Calculated density, effective electron mass and mean nearest-neighbour distance are given for 8 crystals of space group Pm-3m. The calculations used WC and were run in SIESTA. Unlike the other columns, the mean atomic mass is obtained from the formula and not computed.

| crystal | mean atomic mass (u) | density (g/cm³) | electron mass (mₑ) | mean nearest-neighbour distance (Å) |
|---|---|---|---|---|
| ScAl3N4 | 22.74 | 4.08 | 0.38 | 2.1000 |
| Al3InN4 | 31.47 | 5.36 | 0.37 | 2.1370 |
| YAl3N4 | 28.23 | 4.50 | 0.33 | 2.1849 |
| Sc3InN4 | 38.21 | 5.44 | 0.28 | 2.2681 |
| Li8SeS3 | 19.22 | 1.97 | 0.36 | 2.4985 |
| Li8Se3S | 27.04 | 2.58 | 0.37 | 2.5383 |
| Sr3PbO4 | 66.76 | 6.51 | 0.32 | 2.5733 |
| Mg8SiGe3 | 36.70 | 2.81 | 0.23 | 2.7604 |

There is a tendency for the mean nearest-neighbour distance to be smaller in crystals whose effective electron mass is larger, with some exceptions. Li8Se3S and YAl3N4 do not follow this tendency. Li8Se3S has the larger effective electron mass (0.37 mₑ against 0.33 mₑ), but its mean nearest-neighbour distance (2.5383 Å) is larger than that of YAl3N4 (2.1849 Å). The largest mean nearest-neighbour distance in the table belongs to Mg8SiGe3 (2.7604 Å), the smallest to ScAl3N4 (2.1000 Å).